## Minimum direct gap, ionisation energy and electron affinity for a set of films that contain silicon

Calculations with r2SCAN+D3(BJ) in GPAW 26.7.0 gave the minimum direct gap, ionisation energy and electron affinity of 8 films that contain silicon, which are listed here. Structural relaxation preceded these calculations and was carried out with PBEsol.

```
crystal         crystal structure             film  minimum direct gap (eV)  ionisation energy (eV)  electron affinity (eV)
SiGeO4(100)                  P2_1            4.4 Å                    5.089                     8.8                    3.76
SiGeSn2(11-20)                R3m  4.3 Å, H-capped                    2.190                     5.1                    3.05
Si3N4(0001)                P6_3/m            4.4 Å                    1.808                     6.0                    4.31
BeSiP2(11-20)                 R3m            9.0 Å                    0.837                     5.5                    5.27
SiC(110)              zinc blende  6.2 Å, H-capped                    2.876                     5.4                    2.50
GeSiC2(11-20)                 R3m  9.5 Å, H-capped                    2.508                     5.0                    2.46
SrSi2(11-20)                 R-3m            5.8 Å                    0.186                     2.1                    1.90
Si2Sn(11-20)                 P3m1  4.1 Å, H-capped                    2.269                     5.2                    2.90
```

- The electron affinity and the ionisation energy generally rise together across the table.
- The tendency does not hold for SiGeSn2(11-20) and SiC(110). The electron affinity of SiGeSn2(11-20) is larger, 3.05 eV against 2.50 eV, but its ionisation energy, 5.1 eV, is lower than that of SiC(110), 5.4 eV.
- BeSiP2(11-20) and SiGeO4(100) form a further exception: BeSiP2(11-20) has the larger electron affinity (5.27 eV against 3.76 eV), yet its ionisation energy is lower than that of SiGeO4(100) (5.5 eV against 8.8 eV).
- The highest ionisation energy in the table belongs to SiGeO4(100), at 8.8 eV. The lowest ionisation energy belongs to SrSi2(11-20), at 2.1 eV.